### Films with (001) faces: ionisation energy and surface energy

The 10 films with (001) faces in this table are compared by ionisation energy and surface energy. The calculations used LDA and were run in SIESTA.

```
crystal       crystal structure    film  ionisation energy (eV)  surface energy (J/m²)
Li2TiF6(001)           P4_2/mnm  17.8 Å                    8.26                   0.49
MgO(001)              rock salt  10.5 Å                    5.37                   1.27
ZnF2(001)                rutile   4.7 Å                    7.74                   1.24
SnO2(001)                  Pbcn   7.9 Å                    7.46                   1.86
SiO2(001)              P4_12_12   8.6 Å                    8.24                   2.39
TiO2(001)                  C2/m   6.3 Å                    7.03                   0.84
SrF2(001)                  Pnma  14.8 Å                    7.09                   0.88
TaNO(001)                P2_1/c   7.6 Å                    7.09                   2.21
SrWO4(001)               I4_1/a   8.9 Å                    7.26                   0.68
NaCl(001)             rock salt   5.6 Å                    6.78                   0.28
```

Knowing the surface energy of a crystal in this table does not allow a useful estimate of its ionisation energy. Of the crystals listed, Li2TiF6(001) has the highest ionisation energy, 8.26 eV, and MgO(001) has the lowest, 5.37 eV.